This table covers 8 crystals that contain tungsten. For each it gives transverse speed of sound, Young's modulus, bulk modulus and volume per atom, as calculated with PET-MAD-S 1.6 using UPET 0.3.1.

| crystal | structure | transverse speed of sound (km/s) | Young's modulus (GPa) | bulk modulus (GPa) | volume per atom (Å³) |
|---|---|---|---|---|---|
| Ta3W | Fm-3m | 1.571 | 118 | 162 | 17.43 |
| WSe3 | P4/nmm | 1.610 | 36 | 30 | 32.27 |
| TaRuWC | P-6m2 | 2.827 | 315 | 280 | 13.23 |
| NbWPC | Pmma | 2.832 | 215 | 221 | 13.28 |
| Nb4WSi5 | R-3m | 2.849 | 151 | 149 | 16.59 |
| W2MoN3 | Cm | 2.997 | 330 | 321 | 10.11 |
| Ta3WC4 | R-3m | 3.155 | 375 | 278 | 10.90 |
| Ta2NbWO8 | P2/m | 3.339 | 271 | 255 | 11.57 |

WSe3 has the largest volume per atom in the table, 32.27 Å³. W2MoN3 has the smallest volume per atom, 10.11 Å³. A higher Young's modulus goes with a smaller volume per atom in most cases here. This does not hold for TaRuWC and Ta2NbWO8. TaRuWC has the higher Young's modulus of the two, 315 GPa against 271 GPa. Its volume per atom of 13.23 Å³ is larger than the 11.57 Å³ of Ta2NbWO8.